## Computed formation energy, volume per atom and density of crystals of three elements

The table below lists 8 crystals of three elements with their formation energy, volume per atom and density, all calculated with MACE-MPA-0 in MACE 0.3.16.

| crystal | formation energy (eV/atom) | volume per atom (Å³) | density (g/cm³) |
|---|---|---|---|
| MgGa6Co6 (P6/mmm) | −0.21 | 13.2 | 7.702 |
| MnAlCu2 (Heusler) | −0.14 | 13.1 | 6.612 |
| Ni2RuSi (Heusler) | −0.02 | 11.9 | 8.619 |
| MnFe3Co2 (P-3m1) | 0.03 | 11.5 | 8.190 |
| Ta5NbC6 (Cmmm) | −0.62 | 11.2 | 13.193 |
| YAlO3 (Pnma) | −3.46 | 10.5 | 5.194 |
| SnSiO4 (Immm) | −2.17 | 10.3 | 5.655 |
| Si2GeN4 (spinel) | −0.73 | 8.9 | 4.912 |

Crystals with a higher formation energy tend to have a larger volume per atom as well, though not in every case. The trend does not hold for MnFe3Co2 and MgGa6Co6. The formation energy is 0.03 eV/atom for MnFe3Co2 and −0.21 eV/atom for MgGa6Co6, while the volume per atom is 11.5 Å³ for MnFe3Co2, which is smaller than the 13.2 Å³ of MgGa6Co6. The highest formation energy in the table belongs to MnFe3Co2 (0.03 eV/atom), and the lowest to YAlO3 (−3.46 eV/atom).